### A table of work function and surface energy for films with (100) faces

Here we summarize r2SCAN calculations in the unnamed code of the work function and surface energy for 12 films with (100) faces.

```
crystal          crystal structure    film  work function (eV)  surface energy (J/m²)
AlIn6(100)                    C2/m  11.7 Å               3.995                   0.37
InSb(100)                    I-4m2  14.9 Å               4.310                   0.42
AgPd3(100)                  I4/mmm   3.9 Å               4.815                   1.53
V2CoRuGe2(100)              Pmn2_1   3.8 Å               4.645                   1.84
TiAl2(100)                    Cmmm   5.9 Å               4.223                   1.87
ZrHf3O8(100)                  Cmmm   3.4 Å               5.902                   2.26
YSc2In2N5(100)                C2/m  14.0 Å               5.050                   2.40
ZrSi(100)                     Pnma  13.9 Å               2.550                   2.46
WMoSi4(100)                   C2/m  15.6 Å               4.585                   2.57
ZrTaIr2Si2(100)             Pmn2_1   5.8 Å               4.592                   2.79
PtRu3(100)                    Imm2   4.1 Å               4.604                   2.83
Ta2Ni3(100)                 P4/nmm   7.8 Å               4.147                   3.15
```

Sorting the crystals by surface energy does not put them in any recognizable order of work function. Averaged over the 3 crystals that contain indium, the surface energy is 1.06 J/m². For the rest of the table it is 2.37 J/m².